### Results for crystals of space group P2_1/m: band gap on the k-point mesh and formation energy

The table lists the band gap on the k-point mesh and formation energy of 12 crystals of space group P2_1/m, as calculated at the PBE+U level with VASP 6.6.1. A gap below 0.1 eV counts as zero.

<table>
<tr><th>crystal</th><th>gap on the k-point mesh (eV)</th><th>formation energy (eV/atom)</th></tr>
<tr><td>K3NdV2O8</td><td>3.6</td><td>-2.711</td></tr>
<tr><td>Fe2PbO3</td><td>2.5</td><td>-1.385</td></tr>
<tr><td>KGdSiS4</td><td>2.4</td><td>-1.698</td></tr>
<tr><td>VTeO3F</td><td>2.1</td><td>-2.124</td></tr>
<tr><td>KCrO2F</td><td>2.0</td><td>-2.064</td></tr>
<tr><td>CrSbF7</td><td>1.3</td><td>-2.612</td></tr>
<tr><td>FeCoP2O8</td><td>1.3</td><td>-2.208</td></tr>
<tr><td>V3PbO7</td><td>1.0</td><td>-2.313</td></tr>
<tr><td>GdEr3SeS5</td><td>1.0</td><td>-2.334</td></tr>
<tr><td>Ba2CrP2O9</td><td>0.4</td><td>-2.978</td></tr>
<tr><td>CrCuO2F2</td><td>0.2</td><td>-1.868</td></tr>
<tr><td>Fe2OsReO8</td><td>0.0</td><td>-1.711</td></tr>
</table>

The formation energy ranges from -2.978 eV/atom for Ba2CrP2O9 to -1.385 eV/atom for Fe2PbO3. The band gap on the k-point mesh and the formation energy appear to be unrelated within this set. The mean formation energy is -1.768 eV/atom for the 3 crystals that contain iron and -2.300 eV/atom for those that do not.